### Summary of volume per atom, density and formation energy across crystals that contain lead

Entries: 18 crystals that contain lead. Columns: volume per atom, density and formation energy, as calculated with SevenNet-0 in SevenNet 0.13.0. Only the mean atomic mass is not computed here. It is derived from the formula.

```
crystal             structure  volume per atom (Å³)  density (g/cm³)  mean atomic mass (u)  formation energy (eV/atom)
Ca3PbF8                 Pm-3m                  14.9              4.5                  40.0                     −3.5070
Ca2PbF6                 P-3m1                  15.2              4.9                  44.6                     −3.3749
Ti3SnPb2O9              P-3m1                  12.5              7.3                  54.7                     −2.2900
Zn5PbS6                  P3m1                  22.1              4.6                  60.5                     −0.7233
PbTiO3                   I4/m                  15.4              6.5                  60.6                     −2.3691
CaZrHfPbO6              F-43m                  14.4              7.1                  61.3                     −2.8420
La2TiPbO6                 R-3                  15.4              6.8                  62.9                     −2.8458
PbZrO3       cubic perovskite                  14.9              7.7                  69.3                     −2.4107
ScTaPb2O6               Fm-3m                  13.8              8.8                  73.6                     −2.3884
Zr3HfPb4O12              I4mm                  15.1              8.1                  73.6                     −2.4938
NaPb2BiO6                P4mm                  16.6              7.4                  74.2                     −1.0291
NaPb2S6I                Fm-3m                  24.9              5.1                  75.7                      0.2505
PbO2                   rutile                  14.8              9.0                  79.7                     −0.8636
Si3Sn6Pb                   Cm                  31.8              5.2                 100.4                      0.1809
CaTiBePb2              P4/nmm                  23.3              7.3                 102.3                      0.0032
Pb2SeS                   Pmm2                  28.7              7.6                 131.4                     −0.5492
SnPb2C                 P6_3mc                  26.7              8.5                 136.3                      0.8568
HgPbTeSe                  R3m                  38.7              6.6                 153.6                     −0.3043
```

HgPbTeSe has the largest volume per atom (38.7 Å³), Ti3SnPb2O9 the smallest (12.5 Å³). The volume per atom and the formation energy tend to rise together, with some exceptions. The comparison between Ca2PbF6 and Ti3SnPb2O9 breaks the pattern. The volume per atom is 15.2 Å³ for Ca2PbF6 and 12.5 Å³ for Ti3SnPb2O9, but the formation energy of Ca2PbF6, −3.3749 eV/atom, is lower than the −2.2900 eV/atom found for Ti3SnPb2O9.